Table of ionisation energy, minimum direct gap and electron affinity for films with (010) faces

The table below lists the ionisation energy, minimum direct gap and electron affinity of 13 films with (010) faces, all calculated with r2SCAN in VASP. Before these calculations, the structures had been relaxed with PBEsol.

| crystal | crystal structure | film | ionisation energy (eV) | minimum direct gap (eV) | electron affinity (eV) |
|---|---|---|---|---|---|
| Li4BrCl3(010) | C2/m | 5.5 Å | 6.4 | 5.1 | 1.347 |
| BaCSNCl(010) | P2_1/m | 9.1 Å | 5.9 | 4.5 | 1.479 |
| Mg3Se2S(010) | Cmc2_1 | 10.8 Å | 6.5 | 3.4 | 3.125 |
| LiC(010) | Immm | 9.6 Å | 6.4 | 3.4 | 3.138 |
| MgZn2Cd2Te5(010) | Imm2 | 8.9 Å | 5.6 | 2.2 | 3.399 |
| NaLiS2(010) | C2/m | 11.4 Å | 4.9 | 1.7 | 3.541 |
| Al3GaS6(010) | Cm | 3.6 Å | 5.8 | 2.1 | 3.772 |
| Al2GaSb3(010) | Imm2 | 19.6 Å | 4.9 | 1.4 | 4.043 |
| Sc2GeTe3Se(010) | Imm2 | 8.7 Å | 4.5 | 0.7 | 4.099 |
| AlGa3As2P2(010) | Cm | 7.9 Å | 5.5 | 1.8 | 4.107 |
| Ga2AsP(010) | Cm | 5.9 Å | 5.7 | 1.6 | 4.521 |
| Ge2SiN4(010) | P2_1/m | 7.6 Å | 6.1 | 1.4 | 4.745 |
| GeSnO4(010) | Cmmm | 6.6 Å | 8.1 | 1.8 | 6.258 |

The minimum direct gap ranges from 0.7 eV for Sc2GeTe3Se(010) to 5.1 eV for Li4BrCl3(010). As a rule, though not without exceptions, the crystals whose minimum direct gap is larger are those whose electron affinity is smaller. The comparison of GeSnO4(010) with Al2GaSb3(010) runs against this pattern. Although GeSnO4(010) has a larger minimum direct gap (1.8 eV versus 1.4 eV), its electron affinity of 6.258 eV is larger than that of Al2GaSb3(010) (4.043 eV). Ga2AsP(010) also departs from the tendency. Its minimum direct gap of 1.6 eV is larger than the 0.7 eV of Sc2GeTe3Se(010), yet its electron affinity, 4.521 eV, is larger than that of Sc2GeTe3Se(010), which is 4.099 eV.